Reading a table of electron affinity, minimum direct gap and ionisation energy for sheets that contain tellurium

We calculated the electron affinity, minimum direct gap and ionisation energy of 6 sheets that contain tellurium with PBEsol, running the calculations in GPAW 26.7.0. The table gathers the results. Before these calculations, the crystal structures had been relaxed with a different method, PBE+D3(BJ).

```
crystal            form  electron affinity (eV)  minimum direct gap (eV)  ionisation energy (eV)
InTe           2 layers                    4.18                    0.979                   5.077
BiSbTe3    single layer                    4.33                    1.014                   5.109
CdMoTeO6   single layer                    4.93                    3.099                   7.968
Bi2TeSe2       3 layers                    4.68                    0.612                   5.294
In2Te5         2 layers                    4.15                    1.011                   4.985
BiSbTeSe2      3 layers                    4.83                    0.429                   5.264
```

Of all the crystals listed, CdMoTeO6 has the highest ionisation energy and In2Te5 the lowest ionisation energy, with 7.968 eV and 4.985 eV. As a rough rule, crystals with a higher ionisation energy also tend to have a larger electron affinity. Bi2TeSe2 and BiSbTeSe2 run against this tendency. Bi2TeSe2 has the higher ionisation energy of the two (5.294 eV and 5.264 eV), while its electron affinity is smaller (4.68 eV and 4.83 eV).